The table lists maximum shift of a host atom, defect formation energy and density of states near the Fermi level for 13 point defects in crystals that contain nitrogen, all calculated at the PBE level with Quantum ESPRESSO 7.5.

| crystal | crystal structure | defect | max. shift of a host atom (Å) | defect formation energy (eV) | DOS within 0.4 eV of the Fermi level (states/eV per atom) |
|---|---|---|---|---|---|
| Hf2Ti3C2N3 | R3m | Ti vacancy (site 3 of 3), cell of 39 atoms | 0.1 | 6.23 | 0.320 |
| Ti2CN | R-3m | Ti vacancy, cell of 27 atoms | 0.1 | 5.63 | 0.221 |
| Ti4CN3 | Cmmm | Ti vacancy (next to 2 C and 4 N), cell of 31 atoms | 0.1 | 4.66 | 0.308 |
| Nb2N | P-31m | N vacancy (site 2 of 2), cell of 26 atoms | 0.0 | 3.75 | 0.517 |
| Cu2NF | P-4m2 | F vacancy, cell of 31 atoms | 0.2 | 3.23 | 0.376 |
| TaNbN2 | P31m | N vacancy (next to 3 Nb and 2 Ta), cell of 35 atoms | 0.1 | 3.17 | 0.212 |
| HfN | rock salt | N vacancy, cell of 31 atoms | 0.0 | 3.06 | 0.328 |
| GaInAsN | R3m | Ga interstitial, −1% biaxial strain in the (0001) plane, cell of 29 atoms | 0.2 | 2.65 | 0.108 |
| WMoN2 | P6_3/mmc | H interstitial, cell of 33 atoms | 0.1 | 1.80 | 0.398 |
| NbN | NiAs type | H interstitial, cell of 37 atoms | 0.1 | 1.22 | 0.182 |
| ZrTiN2 | R-3m | Zr-on-Ti antisite, cell of 28 atoms | 0.1 | 0.07 | 0.397 |
| Ta2NbN3 | P-6 | Nb-on-Ta antisite (6-fold site), cell of 36 atoms | 0.0 | 0.02 | 0.123 |
| TaMoN2 | Pmm2 | Ta-on-Mo antisite, cell of 32 atoms | 0.0 | −1.56 | 0.375 |

No clear relation between density of states near the Fermi level and maximum shift of a host atom shows up in this table. For the F vacancy in Cu2NF the density of states near the Fermi level is 0.376 states/eV per atom and for the Ta-on-Mo antisite in TaMoN2 it is 0.375 states/eV per atom, nearly equal. The maximum shift of a host atom, however, is 0.2 Å for the F vacancy in Cu2NF and 0.0 Å for the Ta-on-Mo antisite in TaMoN2. All defects here are neutral, and energies refer to atoms exchanged with the pure elements.